Calculations with r2SCAN in the unnamed code supplied the band gap and effective electron mass shown below for 11 crystals that contain lead. Before these calculations, the structures were relaxed with PBE. Unlike the other columns, the mean atomic mass comes from the formula rather than from the calculations.

```
crystal                 band gap (eV)  mean atomic mass (u)  electron mass (mₑ)
TiSnPb2O6 (P4mm)                2.506                  67.7               0.550
NaLaTi4Pb2O12 (P-42m)           2.072                  48.0               0.722
Si4PbC5 (R3m)                   0.699                  38.0               0.371
ZrTi2Pb3O9 (P4mm)               2.201                  63.5               1.028
Sr2ZrPbO6 (P4/mmm)              0.945                  57.0               0.229
Si2PbN4 (Cc)                    1.034                  45.6               0.248
SrPbBi4O8 (Amm2)                1.269                  89.9               0.552
SnPb6Se7 (I4/mmm)               0.391                 136.8               0.146
PbTiO3 (I4/m)                   2.754                  60.6               1.131
Ba4ZrHfPb2O12 (P4/mmm)          0.631                  71.3               0.200
Hg5PbS6 (Pm)                    0.475                 116.9               0.227
```

At one end of the range stands PbTiO3, with a band gap of 2.754 eV. At the other stands SnPb6Se7, with 0.391 eV. A larger band gap generally goes with a larger effective electron mass in this table, with some exceptions. Compared with NaLaTi4Pb2O12, TiSnPb2O6 has the larger band gap (2.506 eV against 2.072 eV) and yet the smaller effective electron mass (0.550 mₑ against 0.722 mₑ). Among the entries, 4 crystals contain titanium. Their mean band gap is 2.383 eV, while that of the others is 0.778 eV.